The table below lists the gap between filled and empty levels and defect formation energy of 6 point defects in crystals that contain aluminium, which we calculate with PBEsol in VASP.

| crystal | crystal structure | defect | gap between filled and empty levels (eV) | defect formation energy (eV) |
|---|---|---|---|---|
| K2NaAlF6 | Fm-3m | F vacancy, cell of 39 atoms | 0.971 | 6.7 |
| YAl2GaN4 | P-42m | Y vacancy, cell of 31 atoms | 0.554 | 8.0 |
| AlN | wurtzite | N vacancy, cell of 47 atoms | 0.183 | 3.1 |
| Ga3AlAs4 | Amm2 | As interstitial, cell of 33 atoms | 0.000 | 3.1 |
| AlGa2InAs4 | P3m1 | As vacancy (next to 3 Ga and 1 In), cell of 31 atoms | 0.000 | 2.6 |
| Sc3Al2InN6 | P3m1 | N vacancy (site 4 of 6), cell of 47 atoms | 0.000 | 1.8 |

In most cases, a higher defect formation energy goes together with a larger gap between filled and empty levels. One departure is seen for the Y vacancy in YAl2GaN4, whose defect formation energy of 8.0 eV is higher than the 6.7 eV of the F vacancy in K2NaAlF6, while its gap between filled and empty levels of 0.554 eV is smaller than the 0.971 eV of the F vacancy in K2NaAlF6. We treat the defects as neutral and compute their energies for atom exchange with the pure elements.